Computed net spin moment per atom and work function of sheets that contain vanadium

The table below lists net spin moment per atom and work function for 10 sheets that contain vanadium. All values were calculated with LDA in VASP. All geometries come from a prior relaxation with PBE+D3(BJ).

```
crystal          form  net moment per atom (μB)  work function (eV)
VSe2     single layer                     0.037               5.305
VCl3         2 layers                     0.500               5.908
TiVS4    single layer                     0.000               5.803
VTeSe        4 layers                     0.276               5.146
VSn2S6       2 layers                     0.095               6.135
HfVS4        2 layers                     0.134               5.986
VTe2     single layer                     0.088               4.884
VSnS4        3 layers                     0.101               6.170
HfVSe4   single layer                     0.157               5.533
VSnSeS3  single layer                     0.072               5.831
```

Knowing the net spin moment per atom of a crystal in this table does not help predict its work function.